Point defects in crystals that contain germanium: calculated density of states near the Fermi level, change in volume per atom and distance to the site's neighbours

For 13 point defects in crystals that contain germanium, the density of states near the Fermi level, change in volume per atom and distance to the site's neighbours were calculated with r2SCAN+rVV10 using the unnamed code, and the results are given below.

| crystal | crystal structure | defect | DOS within 0.4 eV of the Fermi level (states/eV per atom) | change in volume (%) | mean distance to neighbours (Å) |
|---|---|---|---|---|---|
| MnGe2Te4 | R-3m | Bi-doped, cell of 28 atoms | 0.39 | 2.917 | 3.020 |
| NiPdGe | P4/nmm | 12.5% Fe | 0.34 | 0.088 | 2.592 |
| ScGeSbTe4 | R3m | Sn-doped, cell of 28 atoms | 0.11 | -0.166 | 3.125 |
| BaCo2Ge2 | I4/mmm | 10% Zn | 0.60 | 1.563 | 2.426 |
| GeSn6C5 | P3m1 | 5.56% Ga | 0.07 | -1.593 | 2.072 |
| ScZrGa2Ge2 | Amm2 | Hf-doped, cell of 36 atoms | 0.39 | -0.101 | 2.958 |
| Ge | diamond | B-doped, cell of 54 atoms | 0.07 | -1.770 | 2.154 |
| Pt2Ge | P-62m | Au-doped, cell of 27 atoms | 0.16 | 0.602 | 2.861 |
| NiPt3SiGe3 | Pm | 16.7% Pd | 0.28 | -0.216 | 2.707 |
| InGe2SbTe5 | P3m1 | Bi-doped, cell of 36 atoms | 0.27 | 0.164 | 3.102 |
| CoNi3Si2Ge2 | Pm | 12.5% Ga | 0.29 | -0.051 | 2.397 |
| Ge3Bi2Te6 | Cm | Al-doped, cell of 33 atoms | 0.18 | -0.856 | 2.796 |
| Ni3PtSi2Ge2 | Pm | 16.7% Cu | 0.31 | 1.527 | 2.643 |

Where the change in volume per atom is larger, the density of states near the Fermi level is usually higher too. Au-doped Pt2Ge has a larger change in volume per atom than Hf-doped ScZrGa2Ge2 (0.602 % against -0.101 %), yet its density of states near the Fermi level is lower: 0.16 states/eV per atom against 0.39 states/eV per atom.